## Crystals of space group Cmc2_1: densities

For 19 crystals of space group Cmc2_1, the densities were calculated with PBE in VASP and collected in the table below. No calculation was needed for the mean atomic mass, which followed from the formula. PBE usually gives volumes slightly larger than measured, and so densities slightly too low.

```
crystal	mean atomic mass (u)	density (g/cm³)
Li2H	4.96	0.727
Si3N2	22.45	2.659
Mg2CdS3	42.87	2.960
SiC	20.05	3.174
ScAl2N3	23.49	3.323
Mg2ZnO3	27.00	3.672
MgZn2O3	33.84	4.565
Zn2CdSeS2	64.38	4.636
Al3Pd	46.84	4.708
Zn3Se2S	64.36	4.767
Be2CdSe3	61.22	4.904
In2Te2O	100.17	4.948
Ga2BAs3	62.50	5.210
B2As3	49.28	5.225
Be2CdTe3	85.54	5.362
MgCd2O3	49.52	5.424
AlIn2N3	49.77	5.917
TaAl2N3	46.16	6.376
Hg2O	139.06	9.522
```

Of all entries, Hg2O had the highest density, at 9.522 g/cm³, and Li2H the lowest, at 0.727 g/cm³. Where the density was higher, the mean atomic mass was mostly higher too. Not every pair followed it. TaAl2N3 had a higher density than Zn2CdSeS2 (6.376 g/cm³ against 4.636 g/cm³), but a mean atomic mass of 46.16 u, which was lower than the 64.38 u of Zn2CdSeS2. The lower density of Zn2CdSeS2 comes entirely from the space its atoms occupy. Its volume per atom is 23.06 Å³, compared with 12.02 Å³ for TaAl2N3, and this more than offsets its heavier atoms.